Table of band gap and electron affinity for films that contain lithium

The values of band gap and electron affinity in this table are calculated, not measured. They come from PBE+D3(BJ) runs in GPAW for 8 films that contain lithium. Before these calculations, each structure had been relaxed with PBEsol.

<table>
<tr><th>crystal</th><th>crystal structure</th><th>film</th><th>band gap (eV)</th><th>electron affinity (eV)</th></tr>
<tr><td>LiF(001)</td><td>rock salt</td><td>22.0 Å</td><td>6.82</td><td>0.80</td></tr>
<tr><td>Li2HCl(10-10)</td><td>R-3m</td><td>4.8 Å</td><td>3.89</td><td>1.53</td></tr>
<tr><td>Na4Li2S3(111)</td><td>–</td><td>11 Å, Li at the surface</td><td>2.79</td><td>2.36</td></tr>
<tr><td>Li3AlGa2O6(010)</td><td>C2/m</td><td>8.6 Å</td><td>2.70</td><td>3.03</td></tr>
<tr><td>LiGaS2(10-10)</td><td>P-3m1</td><td>9.2 Å</td><td>1.63</td><td>4.59</td></tr>
<tr><td>LiInTe2(11-20)</td><td>P3m1</td><td>6.8 Å</td><td>1.27</td><td>4.14</td></tr>
<tr><td>LiSbTe2(11-20)</td><td>R-3m</td><td>4.3 Å</td><td>1.22</td><td>3.16</td></tr>
<tr><td>LiSbS2(001)</td><td>C2/c</td><td>5.5 Å</td><td>0.71</td><td>3.92</td></tr>
</table>

A larger electron affinity usually goes with a smaller band gap here. This is a tendency, not a strict rule. Compare LiGaS2(10-10) with LiSbTe2(11-20). The electron affinity of LiGaS2(10-10) is larger, at 4.59 eV versus 3.16 eV. Its band gap, at 1.63 eV versus 1.22 eV, is larger all the same.